Below are 9 crystals that contain sulfur. For each, density and volume per atom were calculated with PBE, using VASP.

| crystal | density (g/cm³) | volume per atom (Å³) |
|---|---|---|
| Dy3GaS2 (P-62m) | 6.843 | 25.1 |
| SnPb2S3 (P-3m1) | 6.586 | 26.4 |
| PbS (P3_212) | 6.537 | 30.4 |
| ZnCd4S (P-6m2) | 6.378 | 23.7 |
| Be3Te2S (P3m1) | 4.325 | 20.1 |
| GeS3 (Im-3m) | 3.750 | 18.7 |
| V2S (Pn-3m) | 3.494 | 21.2 |
| GaS2 (CdI2 type) | 3.265 | 22.7 |
| Cd3SnS4 (R-3m) | 2.602 | 46.6 |

- Cd3SnS4 has the largest volume per atom in the table, 46.6 Å³. The smallest volume per atom belongs to GeS3, with 18.7 Å³.
- Sorting by volume per atom gives no clear order in the density.
- Rule used: density equals mean atomic mass divided by volume per atom. Units are u and Å³. The factor 1.6605 gives g/cm³.

With PBE, calculated volumes usually exceed measured ones slightly. The densities come out slightly low.